Results for point defects in crystals that contain indium: distance to the site's neighbours and change in volume per atom

Listed below are 10 point defects in crystals that contain indium together with their distance to the site's neighbours and change in volume per atom. Each value is the result of a SevenNet-0 calculation performed in SevenNet 0.13.0.

```
crystal,crystal structure,defect,mean distance to neighbours (Å),change in volume (%)
MnAlIn,Fmmm,12.5% Ge,2.808,0.3
ScGaInN3,P3m1,"Hg-doped, cell of 24 atoms",2.306,3.6
InAuSb2,P3m1,"Ga-doped, cell of 36 atoms",2.727,0.2
In2CS,P3m1,"Si-doped, +1% biaxial strain in the (0001) plane, cell of 36 atoms",1.866,-0.9
InAs,wurtzite,"Pb-doped, cell of 48 atoms",2.830,1.0
In4As3P,Pmm2,"16.7% S, +3.6% biaxial strain in the (001) plane",2.703,-0.2
GaInSb2,P-4m2,"Ru-doped, cell of 32 atoms",2.578,-1.1
Sc2AlInN4,I4/mmm,"Si-doped, cell of 32 atoms",2.510,5.7
InAlSb2,I-42d,"Te-doped, cell of 32 atoms",2.882,0.5
In3AsP2,I-4m2,"Sb-doped, cell of 30 atoms",2.796,1.6
```

Sorting the crystals by distance to the site's neighbours does not bring out any consistent trend in the change in volume per atom. At the two ends of the range in change in volume per atom are Ru-doped GaInSb2, with −1.1 %, and Si-doped Sc2AlInN4, with 5.7 %.